**Memo on Fermi velocity, formation energy and volume per atom of crystals that contain bismuth**

I ran r2SCAN calculations in the unnamed plane-wave code for 6 crystals that contain bismuth and collected their Fermi velocity, formation energy and volume per atom in the table below.

```
crystal  structure  mean Fermi velocity (×10⁵ m/s)  formation energy (eV/atom)  volume per atom (Å³)
TlBi     CsCl type                          10.917                      0.1356                30.944
InBiS2       P-6m2                           4.135                     -0.1686                28.823
CuBiO2        P4mm                           5.098                     -0.7607                14.585
InBi     NiAs type                           8.321                      0.0492                30.923
Au2BiCl        R3m                           6.429                      0.0512                27.618
RhBi     NiAs type                           6.905                     -0.1878                21.013
```

TlBi has the highest formation energy in the table, at 0.1356 eV/atom, and CuBiO2 the lowest formation energy, at -0.7607 eV/atom. Volume per atom and formation energy broadly move together. Most crystals with a larger volume per atom also have a higher formation energy. One exception is InBiS2: its volume per atom is larger than that of Au2BiCl (28.823 Å³ against 27.618 Å³), yet its formation energy is lower (-0.1686 eV/atom against 0.0512 eV/atom).